Results for crystals that contain selenium: mean nearest-neighbour distance and density

We calculated the mean nearest-neighbour distance and density of 15 crystals that contain selenium. The calculations used r2SCAN+D3(BJ) and were run in the unnamed plane-wave code. The mean atomic mass is not a result of the calculations. It follows from the formula. Some of these crystals exist only on paper. The calculations do not show whether all of them can be made.

```
crystal,structure,mean atomic mass (u),mean nearest-neighbour distance (Å),density (g/cm³)
SeO2,Aea2,37.0,1.6239,3.8
Ga4Se3S,Cm,68.5,2.4056,4.8
ZnGeSe3,R-3,75.0,2.4072,5.6
W2SeS3,P3m1,90.5,2.4262,8.1
Mg2SeS,P-4m2,39.9,2.4788,2.8
SbSe2,C2/m,93.2,2.5203,5.7
Ga4Te3Se,P-3m1,92.6,2.5207,5.3
WSe2,P6_3mc,113.9,2.5285,9.1
ZrSe3,P2_1/m,82.0,2.5388,5.7
ZrTiSe4,C2/m,75.8,2.5884,5.3
In3TeSeS,Cm,97.2,2.6293,5.2
Sb2As2Te3Se3,C2/m,101.3,2.7468,6.0
ZrHf3Te5Se3,Cm,125.1,2.7576,7.1
NaAuSe,P6_3/mmc,99.6,2.7663,7.5
CsNaSe,half-Heusler,78.3,3.3792,3.3
```

In general, a higher density goes with a higher mean atomic mass. An exception to the trend: ZrSe3 has a higher density than In3TeSeS (5.7 g/cm³ against 5.2 g/cm³), but a lower mean atomic mass (82.0 u against 97.2 u). The lower density of In3TeSeS comes from the room its atoms take up. Its volume per atom is 31.2 Å³, against 24.0 Å³ for ZrSe3. This outweighs the higher atomic mass of In3TeSeS. The highest density belongs to WSe2, at 9.1 g/cm³. The lowest belongs to Mg2SeS, at 2.8 g/cm³.